Using the chgnet package and CHGNet 0.3.0, we obtained the mean nearest-neighbour distance and surface energy of 12 films with (001) faces, listed in the table that follows.

```
crystal      crystal structure    film  mean nearest-neighbour distance (Å)  surface energy (J/m²)
TaC(001)             rock salt   4.4 Å                                 2.18                    0.8
TiSi(001)                 Pnma   5.0 Å                                 2.45                    1.5
TaSi2(001)              I4/mmm   8.2 Å                                 2.62                    0.7
MoO2(001)             P4_2/mnm   8.0 Å                                 1.96                    1.1
Ti2Pd3(001)               Cmcm   4.6 Å                                 2.59                    0.9
PbF2(001)                 Pnma  11.7 Å                                 2.41                    0.2
CrF2(001)               P2_1/c   4.7 Å                                 2.00                    0.5
GeSnO4(001)             I4_1/a   8.0 Å                                 1.86                    0.3
V4GaS8(001)              F-43m   4.8 Å                                 2.27                    0.2
Co2Si(001)                Pnma  10.5 Å                                 2.29                    1.8
PbS(001)             rock salt   9.0 Å                                 2.92                    0.1
TiGeO4(001)             P2_1/c   9.8 Å                                 1.85                    0.7
```

At the top end of the surface energy values sits Co2Si(001) with 1.8 J/m². At the bottom end is PbS(001) with 0.1 J/m². The mean nearest-neighbour distance and the surface energy do not appear to be related in any systematic way here.